Using SevenNet and SevenNet-0, the Poisson's ratio, Young's modulus and volume per atom were calculated for 19 crystals of four elements. The results are tabulated below.

| crystal | structure | Poisson's ratio | Young's modulus (GPa) | volume per atom (Å³) |
|---|---|---|---|---|
| GaIn3As2P2 | Fmm2 | 0.3103 | 61 | 26.267 |
| La2FeMoSi2 | P-4m2 | 0.3368 | 65 | 21.554 |
| Ca3Ag3AsP2 | P-6 | 0.3393 | 62 | 20.741 |
| MgCd2CoO4 | P3m1 | 0.3932 | 62 | 14.550 |
| Zr2HfNbO8 | Cm | 0.4127 | 79 | 14.440 |
| TaNbSiC | R3m | 0.3569 | 175 | 14.239 |
| Sr2ZrTaO6 | P4/mmm | 0.3057 | 187 | 14.139 |
| CaTi2PbO6 | Pmm2 | 0.2660 | 93 | 13.730 |
| SrCaCr2O4 | I4/mmm | 0.2685 | 128 | 13.713 |
| SrCaSn2O6 | P4/mmm | 0.2676 | 199 | 13.671 |
| Ba3Ti2SnO9 | P-3m1 | 0.2477 | 234 | 13.632 |
| LaAl2BiO6 | P-3m1 | 0.4176 | 77 | 13.450 |
| Ba2TiRuO6 | P4/mmm | 0.2857 | 193 | 13.260 |
| Co3Rh3WMo | P-4m2 | 0.4071 | 125 | 13.231 |
| Al4Co2PtRu | Cmmm | 0.3708 | 150 | 12.828 |
| ScAlBi2O6 | R3 | 0.2884 | 130 | 12.664 |
| TaW2MoC4 | Pmm2 | 0.3396 | 340 | 10.863 |
| ScZn2Al3O8 | R-3m | 0.2960 | 211 | 10.339 |
| TiW2CN2 | P-6m2 | 0.3976 | 223 | 10.328 |

- The Young's modulus is highest for TaW2MoC4 and lowest for GaIn3As2P2, with values of 340 GPa and 61 GPa respectively.
- In general, the volume per atom falls as the Young's modulus rises, though not in every case.
- TaNbSiC and LaAl2BiO6 run counter to this tendency. TaNbSiC has the higher Young's modulus of the two, 175 GPa against 77 GPa, but a larger volume per atom, 14.239 Å³ against 13.450 Å³.
- Another exception concerns Sr2ZrTaO6 and Co3Rh3WMo. Although the Young's modulus of Sr2ZrTaO6 (187 GPa) is higher than that of Co3Rh3WMo (125 GPa), the volume per atom of Sr2ZrTaO6 (14.139 Å³) is larger than that of Co3Rh3WMo (13.231 Å³).
- Although their Young's moduli are almost equal, at 61 GPa and 62 GPa, GaIn3As2P2 and MgCd2CoO4 differ markedly in volume per atom: 26.267 Å³ against 14.550 Å³.
- Averaged over the 3 crystals that contain carbon, the Young's modulus is 246 GPa. The remaining crystals average 128 GPa.